Log entry: distance to the site's neighbours and maximum gap near the Fermi level of point defects in crystals that contain oxygen

Table of distance to the site's neighbours and maximum gap near the Fermi level for 16 point defects in crystals that contain oxygen. The calculations were done in VASP 6.6.1 with PBEsol.

| crystal | crystal structure | defect | mean distance to neighbours (Å) | max. gap near the Fermi level (eV) |
|---|---|---|---|---|
| Cs2O | R-3m | 8.33% N | 2.91 | 0.3 |
| PbTiO3 | P4mm | 25% In | 2.56 | 0.8 |
| Sr2TiO4 | I4/mmm | 2.78% Se | 2.52 | 1.6 |
| Nb2O5 | Pmmn | 5% Cl | 2.42 | 1.8 |
| CeO2 | fluorite | N-doped, cell of 24 atoms | 2.35 | 1.5 |
| Mg4ZnO5 | C2/m | 6.67% F | 2.24 | 2.9 |
| MgO | R-3m | 4.17% F | 2.22 | 3.5 |
| CsAgO | I4/mmm | 25% Pb | 2.20 | 1.2 |
| AlGa3O6 | R3 | 16.7% Sn | 2.19 | 2.3 |
| MgZnAl4O8 | F-43m | In-doped, cell of 28 atoms | 2.13 | 3.5 |
| GaAgO2 | P6_3/mmc | 12.5% Sn | 2.08 | 0.3 |
| MgZn2CdO4 | Pm | 25% N | 2.05 | 0.2 |
| CdSnO3 | C2/m | 16.7% Sb | 2.05 | 0.6 |
| SiGe3O8 | C2 | In-doped, cell of 24 atoms | 2.03 | 3.4 |
| TaNbO5 | Pmm2 | 2.5% N | 1.99 | 0.6 |
| NbVO5 | Pnma | Sn-doped, cell of 28 atoms | 1.91 | 2.0 |

There is no obvious pattern linking maximum gap near the Fermi level to distance to the site's neighbours among these crystals.